**Computed values of volume per atom and Fermi velocity for crystals of space group P6/mmm**

The table lists the volume per atom and Fermi velocity of 8 crystals of space group P6/mmm, calculated with revTPSS in VASP 6.6.1.

```
crystal,volume per atom (Å³),mean Fermi velocity (×10⁵ m/s)
NbAu2,16.91,6.036
ScB2,9.94,6.218
ScGa2,17.03,5.862
YGa2,20.26,6.508
MoB2,8.68,6.465
TaB2,9.06,8.771
LaGa2,23.12,4.793
SrGa2,25.31,5.464
```

Of the crystals listed, TaB2 has the highest Fermi velocity (8.771 ×10⁵ m/s) and LaGa2 the lowest (4.793 ×10⁵ m/s). The volume per atom tends to fall as the Fermi velocity rises across the table. Contrary to this tendency, the volume per atom of YGa2 (20.26 Å³) is larger than that of NbAu2 (16.91 Å³), even though the Fermi velocity of YGa2 (6.508 ×10⁵ m/s) is higher than that of NbAu2 (6.036 ×10⁵ m/s).